Mean nearest-neighbour distance, work function and density of states near the Fermi level of films with (11-20) faces

The table lists the mean nearest-neighbour distance, work function and density of states near the Fermi level of 10 films with (11-20) faces, calculated with PBEsol in GPAW.

| crystal | crystal structure | film | mean nearest-neighbour distance (Å) | work function (eV) | DOS within 0.2 eV of the Fermi level (states/eV per atom) |
|---|---|---|---|---|---|
| TaNb3Mo2(11-20) | P-3m1 | 6.8 Å | 2.7335 | 4.694 | 1.0 |
| AgRu(11-20) | WC type | 8.1 Å | 2.5318 | 4.480 | 1.0 |
| Ti3Al2(11-20) | – | 7 Å, Al at the surface | 2.7620 | 4.260 | 0.9 |
| Sr2Ca3Al5Si5(11-20) | – | 10 Å, Sr at the surface | 2.6759 | 3.726 | 0.5 |
| MoC(11-20) | – | 7 Å, C at the surface | 2.1010 | 4.302 | 0.5 |
| GaInTe2(11-20) | R-3m | 8.5 Å | 2.7926 | 4.604 | 0.4 |
| AlCu(11-20) | WC type | 6.9 Å | 2.4786 | 4.232 | 0.4 |
| BaSi2(11-20) | P6/mmm | 10.2 Å | 2.7240 | 3.132 | 0.3 |
| CaAl2Si2(11-20) | P-3m1 | 6.2 Å | 2.5797 | 4.218 | 0.3 |
| Ga13C2(11-20) | R-3m | 7.6 Å | 2.1881 | 4.142 | 0.3 |

In most pairs of crystals, the one with the higher density of states near the Fermi level also has the larger work function. Ti3Al2(11-20) breaks the pattern relative to GaInTe2(11-20). Its density of states near the Fermi level is higher (0.9 states/eV per atom against 0.4 states/eV per atom), and still its work function is smaller (4.260 eV against 4.604 eV).